Crystals of space group I-42m that contain arsenic compared by lattice parameter c and maximum zone-centre phonon frequency without LO shift

Below are lattice parameter c and maximum zone-centre phonon frequency without LO shift of 7 crystals of space group I-42m that contain arsenic. None of the values is measured. They were computed in UPET 0.3.1 with PET-OMat-S+D3(BJ).

```
crystal      c (Å)  max. phonon at Γ, no LO shift (cm⁻¹)
Ga2CdSnAs4  11.792                                239.02
Ga4Sb2AsP   11.710                                323.61
Ga2CdSiAs4  11.186                                386.13
Al4Sb2AsP   11.740                                386.99
B4Sb2AsP     9.878                                710.39
Ga2CdGeAs4  11.379                                266.28
Ga2CdPbAs4  12.053                                236.18
```

- The maximum zone-centre phonon frequency without LO shift spans from 236.18 cm⁻¹ for Ga2CdPbAs4 to 710.39 cm⁻¹ for B4Sb2AsP.
- The maximum zone-centre phonon frequency without LO shift and the lattice parameter c tend to move in opposite directions. Crystals with a higher maximum zone-centre phonon frequency without LO shift mostly have a smaller lattice parameter c.
- Compare Al4Sb2AsP with Ga2CdGeAs4. The maximum zone-centre phonon frequency without LO shift of Al4Sb2AsP is higher, at 386.99 cm⁻¹ against 266.28 cm⁻¹. The lattice parameter c of Al4Sb2AsP is larger, at 11.740 Å against 11.379 Å. This breaks the trend.
- One element steps down its group in the series Ga2CdSiAs4 386.13 cm⁻¹, Ga2CdGeAs4 266.28 cm⁻¹, Ga2CdSnAs4 239.02 cm⁻¹, Ga2CdPbAs4 236.18 cm⁻¹. Each step lowers the maximum zone-centre phonon frequency without LO shift.

These calculations do not show whether all of these crystals can be made. Some exist only on paper.